Computed defect formation energy and density of states near the Fermi level for a set of point defects in crystals that contain aluminium

Listed: defect formation energy and density of states near the Fermi level of 11 point defects in crystals that contain aluminium. All values were calculated with r2SCAN in VASP.

| crystal | crystal structure | defect | defect formation energy (eV) | DOS within 0.4 eV of the Fermi level (states/eV per atom) |
|---|---|---|---|---|
| Al3Ga3PN5 | P3m1 | N interstitial, cell of 37 atoms | -0.4 | 0.08 |
| Sr3NbAl2O9 | P-3m1 | Nb-on-Al antisite, cell of 45 atoms | -3.7 | 0.24 |
| Al2Pd3 | I4/mmm | Pd vacancy (14-fold site), cell of 24 atoms | 0.3 | 0.32 |
| ZrAl2 | P6_3/mmc | Zr vacancy, cell of 35 atoms | 1.3 | 0.33 |
| Al6Cu2Ru | P-3m1 | Cu vacancy, cell of 35 atoms | 1.0 | 0.34 |
| TaNbAl12Mo2 | Pmmm | Al-on-Mo antisite, cell of 32 atoms | 2.2 | 0.36 |
| Nb2AlC | P6_3/mmc | Nb vacancy, cell of 31 atoms | 4.1 | 0.37 |
| Al5Co4Pt | P4/mmm | Co vacancy (site 2 of 2), cell of 39 atoms | 1.4 | 0.38 |
| BaAl9Fe2 | P6/mmm | Al interstitial, cell of 25 atoms | 1.4 | 0.42 |
| HfAl2 | P6_3/mmc | Hf-on-Al antisite (site 1 of 2), cell of 36 atoms | 3.5 | 0.44 |
| Ti2Al2NiCu2Ir | P-4m2 | Al-on-Ir antisite, cell of 32 atoms | 1.9 | 0.46 |

The highest density of states near the Fermi level in the table is found for the Al-on-Ir antisite in Ti2Al2NiCu2Ir (0.46 states/eV per atom), the lowest for the N interstitial in Al3Ga3PN5 (0.08 states/eV per atom). As a rule, the density of states near the Fermi level rises with the defect formation energy in this table. The Nb vacancy in Nb2AlC and the Al-on-Ir antisite in Ti2Al2NiCu2Ir run against this. The Nb vacancy in Nb2AlC has the higher defect formation energy (4.1 eV against 1.9 eV), but its density of states near the Fermi level, 0.37 states/eV per atom, is lower than the 0.46 states/eV per atom of the Al-on-Ir antisite in Ti2Al2NiCu2Ir.